For 8 point defects in crystals that contain selenium, the following table gives the maximum atomic spin moment and gap between filled and empty levels. These values come from calculations with HSE06, carried out in VASP 6.6.1. The structures used here were not relaxed with the same method but had been relaxed beforehand with PBE.

```
crystal      crystal structure                                                               defect  max. spin moment of an atom (μB)  gap between filled and empty levels (eV)
ZnBeSe2                   P3m1                                           Br-doped, cell of 36 atoms                               0.0                                     0.000
ZnCdTeSe                  Pmm2                                           As-doped, cell of 32 atoms                               0.1                                     0.098
GeSnSe4                    I-4  Ga-doped, +1.5% biaxial strain in the (001) plane, cell of 30 atoms                               0.1                                     0.176
AlCuSiSe4                  I-4                                         Al vacancy, cell of 34 atoms                               0.1                                     0.134
GeSb2Te2Se2                  –                                     P-doped, sheet, cell of 28 atoms                               0.2                                     0.358
GaInSeS                      –                                    Zn-doped, sheet, cell of 36 atoms                               0.2                                     0.932
PdSeO3                       –                                  Se vacancy, sheet, cell of 19 atoms                               0.6                                     2.205
ZnSe                  wurtzite                     12.5% Fe, +2% biaxial strain in the (0001) plane                               3.6                                     2.097
```

Of all the crystals in the table, the Se vacancy in PdSeO3 has the largest gap between filled and empty levels, at 2.205 eV, whereas Br-doped ZnBeSe2 has the smallest gap between filled and empty levels, at 0.000 eV. On the whole, the gap between filled and empty levels and the maximum atomic spin moment rise together: where the gap between filled and empty levels is larger, the maximum atomic spin moment is mostly larger too, with some exceptions. The Se vacancy in PdSeO3 and ZnSe with 12.5% Fe run against this tendency. The Se vacancy in PdSeO3 has the larger gap between filled and empty levels (2.205 eV against 2.097 eV), while its maximum atomic spin moment of 0.6 μB is smaller than the 3.6 μB of ZnSe with 12.5% Fe.